Maximum atomic spin moment, density of states near the Fermi level and degree of spin polarisation near the Fermi level of crystals that contain platinum

Listed here are 13 crystals that contain platinum together with their maximum atomic spin moment, density of states near the Fermi level and degree of spin polarisation near the Fermi level. The calculations used PBEsol as implemented in SIESTA 5.4.2. Before these calculations, all structures had been relaxed with r2SCAN.

| crystal | max. spin moment of an atom (μB) | DOS within 0.2 eV of the Fermi level (states/eV per atom) | degree of spin polarisation (%) |
|---|---|---|---|
| Co4PtGe (P-6m2) | 1.6 | 1.283 | 57.8 |
| Fe3Pt (Cu3Au type) | 2.8 | 1.109 | 67.4 |
| Fe2PdPt5 (I4/mmm) | 3.3 | 1.081 | 40.4 |
| Fe2NiPt5 (I4/mmm) | 3.2 | 1.000 | 49.6 |
| Fe3Co3Pt2 (P-4m2) | 2.9 | 0.996 | 62.3 |
| Fe3Ni3Pt2 (P-4m2) | 2.9 | 0.933 | 62.8 |
| Fe3Pd3Pt2 (P-4m2) | 3.2 | 0.890 | 56.9 |
| MnFe2Pt5 (I4/mmm) | 3.7 | 0.880 | 26.2 |
| MnFePt6 (P4/mmm) | 3.8 | 0.799 | 0.9 |
| Fe2CoNi3Pt2 (Pmmm) | 2.9 | 0.655 | 46.2 |
| Fe2PtSi (F-43m) | 2.8 | 0.646 | 39.1 |
| Al3CoNiPt (Amm2) | 0.5 | 0.570 | 17.7 |
| Fe2PtSn (F-43m) | 3.0 | 0.513 | 29.5 |

The degree of spin polarisation near the Fermi level is highest for Fe3Pt and lowest for MnFePt6, at 67.4 % and 0.9 % respectively. As a rule, the entries with a higher density of states near the Fermi level are also those with a higher degree of spin polarisation near the Fermi level. The trend does not hold for Fe2PdPt5 and Fe3Ni3Pt2. Although the density of states near the Fermi level of Fe2PdPt5 is higher (1.081 states/eV per atom versus 0.933 states/eV per atom), its degree of spin polarisation near the Fermi level is lower (40.4 % versus 62.8 %).